## Films with (001) faces: calculated surface energy and ionisation energy

Using the unnamed code at the PBE level, we have calculated the surface energy and ionisation energy of 12 films with (001) faces. The results are collected in the table below.

| crystal | crystal structure | film | surface energy (J/m²) | ionisation energy (eV) |
|---|---|---|---|---|
| CO2(001) | P4_12_12 | 4.2 Å | -0.839 | 9.01 |
| TiO2(001) | P2_1/c | 7.5 Å | 0.503 | 7.63 |
| LiBr(001) | rock salt | 13.8 Å | 0.097 | 6.63 |
| BiSeCl(001) | Pnma | 15.6 Å | 0.073 | 6.05 |
| RbCl(001) | rock salt | 6.7 Å | 0.103 | 6.00 |
| ScAl2InO6(001) | P2_1/c | 7.7 Å | 1.246 | 5.95 |
| RbF(001) | rock salt | 8.6 Å | 0.147 | 5.70 |
| SnF2(001) | P4_12_12 | 10.7 Å | 0.131 | 5.60 |
| MgTe(001) | rock salt | 14.9 Å | 0.232 | 4.95 |
| YTaO4(001) | P2_1 | 5.4 Å | 1.657 | 3.57 |
| ScN(001) | rock salt | 11.3 Å | 1.175 | 3.55 |
| YSc2N3(001) | Cmcm | 7.0 Å | 0.999 | 3.32 |

A higher surface energy is, for the most part, accompanied by a lower ionisation energy. Comparing TiO2(001) with RbCl(001) illustrates a departure from the trend. With a surface energy of 0.503 J/m² against 0.103 J/m², TiO2(001) might be expected to follow the pattern, yet its ionisation energy of 7.63 eV is higher than the 6.00 eV found for RbCl(001).